This table holds calculated values, not measured ones: the effective hole masses of 6 crystals that contain tellurium, obtained with r2SCAN+SOC in the unnamed code. The geometries were fixed in advance by a relaxation with HSE06, and these calculations used them as they were. The mean atomic mass is not a result of the calculations. It follows from the formula.

```
crystal             mean atomic mass (u)  hole mass (mₑ)
Mg2Zn3TeSe4 (R3m)                   68.8           0.433
Mg2Cd3Te3Se2 (Cm)                   92.7           0.311
Sc2TeS2 (Immm)                      56.3           0.298
Zn4BeTe2Se3 (Imm2)                  76.3           0.276
ZnCd4Te4Se (I-4m2)                 110.4           0.175
Cd4HgTe4Se (Imm2)                  124.0           0.126
```

- Of all the crystals here, Mg2Zn3TeSe4 has the largest effective hole mass (0.433 mₑ), while Cd4HgTe4Se has the smallest (0.126 mₑ).
- On the whole, the effective hole mass is smaller where the mean atomic mass is higher, though not in every case.
- Compare Mg2Zn3TeSe4 with Sc2TeS2. Although Mg2Zn3TeSe4 has the higher mean atomic mass, 68.8 u against 56.3 u, its effective hole mass of 0.433 mₑ is larger than that of Sc2TeS2, 0.298 mₑ.